Crystals of space group P6_3mc: volume per atom and band gap

Listed below are 11 crystals of space group P6_3mc together with their volume per atom and band gap. All values were obtained from PBE calculations performed in VASP 6.6.1.

```
crystal,volume per atom (Å³),band gap (eV)
Ga3Sb2As,27.9,0.21
Ga3AsP2,21.8,0.89
In3SbAs2,31.9,0.00
MgCd2Se3,28.9,1.01
TiClF,17.9,1.13
SiGeO4,19.2,4.04
ZrAl2N3,12.3,0.00
Al2BP3,17.8,0.92
Zr3H,18.4,0.00
Rh,16.5,0.00
PtICl,41.7,0.00
```

In this table, the band gap and the volume per atom show no clear relation.